r2SCAN calculations in the unnamed code give the distance to the site's neighbours and density of states near the Fermi level shown below for 6 point defects in crystals that contain tin.

```
crystal    crystal structure                            defect  mean distance to neighbours (Å)  DOS within 0.4 eV of the Fermi level (states/eV per atom)
Sn                   diamond                          12.5% Al                           2.7011                                                      0.372
Au5Sn                    R32        Lu-doped, cell of 24 atoms                           3.0015                                                      0.305
CuSn3O4                    –  F-doped, sheet, cell of 32 atoms                           2.3725                                                      0.145
Si3Ge3SnC               Pmm2                          8.33% Al                           2.2086                                                      0.115
Ge2Sn3                    Cm        In-doped, cell of 30 atoms                           3.1443                                                      0.426
Si4Ge5Sn                 R3m        Ga-doped, cell of 40 atoms                           2.4289                                                      0.085
```

Where the distance to the site's neighbours is larger, the density of states near the Fermi level is usually higher too. This does not hold for Lu-doped Au5Sn and Sn with 12.5% Al. Although Lu-doped Au5Sn has the larger distance to the site's neighbours (3.0015 Å against 2.7011 Å), its density of states near the Fermi level of 0.305 states/eV per atom is lower than the 0.372 states/eV per atom of Sn with 12.5% Al. The highest density of states near the Fermi level belongs to In-doped Ge2Sn3 (0.426 states/eV per atom), the lowest to Ga-doped Si4Ge5Sn (0.085 states/eV per atom).